Table of maximum atomic spin moment and gap between filled and empty levels for point defects in crystals that contain lithium

The table below lists 8 point defects in crystals that contain lithium with their maximum atomic spin moment and gap between filled and empty levels, all calculated with PBEsol+U in SIESTA 5.4.2. Before these calculations, the structures had been relaxed with PBEsol.

| crystal | crystal structure | defect | max. spin moment of an atom (μB) | gap between filled and empty levels (eV) |
|---|---|---|---|---|
| Li2AlFeO4 | Pmn2_1 | S-doped, cell of 32 atoms | 4.1 | 1.9 |
| LiVF3 | R3c | 12.5% Ti | 2.8 | 1.6 |
| Li2MnF6 | P4_2/mnm | F vacancy (site 1 of 2), cell of 35 atoms | 3.7 | 1.5 |
| Li4Co3OF8 | Cm | Co vacancy (site 1 of 3), cell of 47 atoms | 2.9 | 0.5 |
| Li2CrO4 | Cmcm | O vacancy (2-fold site), cell of 27 atoms | 1.6 | 0.3 |
| LiTaO3 | R3c | Ti-doped, cell of 40 atoms | 0.1 | 0.0 |
| LiMnRhO4 | Imma | Mn-on-Rh antisite, cell of 28 atoms | 3.3 | 0.0 |
| LiMgVO4 | Cmcm | Mg-on-V antisite, cell of 28 atoms | 0.7 | 0.0 |

There is a tendency for the gap between filled and empty levels to be larger where the maximum atomic spin moment is larger. The Mn-on-Rh antisite in LiMnRhO4 and LiVF3 with 12.5% Ti go against this: the maximum atomic spin moment of the Mn-on-Rh antisite in LiMnRhO4 is larger (3.3 μB against 2.8 μB), yet its gap between filled and empty levels is smaller (0.0 eV against 1.6 eV). Ti-doped LiTaO3 sits at the low end with a maximum atomic spin moment of 0.1 μB, and S-doped Li2AlFeO4 at the high end with 4.1 μB.